Here are 8 crystals of four elements with their density, formation energy and volume per atom, calculated with rev-vdW-DF2 using Quantum ESPRESSO. Unlike the other columns, the mean atomic mass is simply worked out from the formula.

```
crystal      structure  density (g/cm³)  formation energy (eV/atom)  mean atomic mass (u)  volume per atom (Å³)
Si2Sb2TeS5          P1            3.888                      −0.424                  58.8                25.095
AuBiNCl            R3m            9.548                       0.357                 113.9                19.800
Sc4GeTe6S        P-3m1            5.258                      −1.122                  87.5                27.639
Zr2W2Te5Se3       P3m1            7.587                      −0.532                 118.8                25.992
HgPbSb2Te5        P3m1            7.439                      −0.146                 143.3                31.976
PtSiSnC           P3m1            8.940                       0.125                  88.5                16.433
PtSnSe3S          C2/m            7.044                      −0.392                  97.1                22.897
TaSiSnC           P3m1            8.509                       0.491                  84.9                16.576
```

On the whole, the formation energy falls as the volume per atom rises in this table. HgPbSb2Te5 doesn't follow this. Its volume per atom is larger than that of Si2Sb2TeS5 (31.976 Å³ against 25.095 Å³), yet its formation energy, −0.146 eV/atom, is higher than the −0.424 eV/atom of Si2Sb2TeS5. A mean volume per atom of 27.675 Å³ holds for the 4 crystals that contain tellurium, compared with 18.927 Å³ for the others.